Maximum shift of a host atom, defect formation energy and maximum gap near the Fermi level for a set of point defects in crystals that contain zirconium

The following table gives maximum shift of a host atom, defect formation energy and maximum gap near the Fermi level for each of 9 point defects in crystals that contain zirconium, as calculated at the r2SCAN+D3(BJ) level in VASP 6.6.1.

```
crystal     crystal structure                                                      defect  max. shift of a host atom (Å)  defect formation energy (eV)  max. gap near the Fermi level (eV)
ZrO2                CdI2 type                                 O vacancy, cell of 26 atoms                            0.1                         7.223                                3.08
ZrHf3S8                  C2/m           Zr-on-Hf antisite (site 1 of 2), cell of 24 atoms                            0.0                         0.092                                1.20
ZrHf3Se3S5                 Pm                  Se vacancy (site 3 of 3), cell of 35 atoms                            0.4                         3.733                                1.18
ZrIN                     R-3m                                Zr vacancy, cell of 23 atoms                            0.2                        10.467                                1.09
ZrHfSe2S2                  Pm  S-on-Se antisite (next to 2 Hf and 1 Zr), cell of 24 atoms                            0.0                        −0.459                                1.00
ZrSeS                    C2/m                          S-on-Se antisite, cell of 36 atoms                            0.0                        −0.416                                0.94
ZrHf2Se3S3               P3m1                           Se interstitial, cell of 37 atoms                            1.2                         1.795                                0.86
ZrHf2Se2S4               C2/m                           Hf interstitial, cell of 28 atoms                            0.1                        −1.328                                0.59
ZrTi2S6                 P-3m1                         Zr-on-Ti antisite, cell of 36 atoms                            0.1                        −0.828                                0.41
```

When the crystals are compared pairwise, the one with the higher defect formation energy mostly has the larger maximum gap near the Fermi level too. An exception is found in the Zr vacancy in ZrIN and the Zr-on-Hf antisite in ZrHf3S8. The defect formation energy is 10.467 eV for the Zr vacancy in ZrIN and 0.092 eV for the Zr-on-Hf antisite in ZrHf3S8, so the Zr vacancy in ZrIN has the higher defect formation energy, while its maximum gap near the Fermi level, 1.09 eV, is smaller than that of the Zr-on-Hf antisite in ZrHf3S8, 1.20 eV. At the upper end of the maximum gap near the Fermi level column stands the O vacancy in ZrO2 with 3.08 eV. At the lower end stands the Zr-on-Ti antisite in ZrTi2S6 with 0.41 eV. The defect energies are for neutral defects, with atoms exchanged with the pure elements.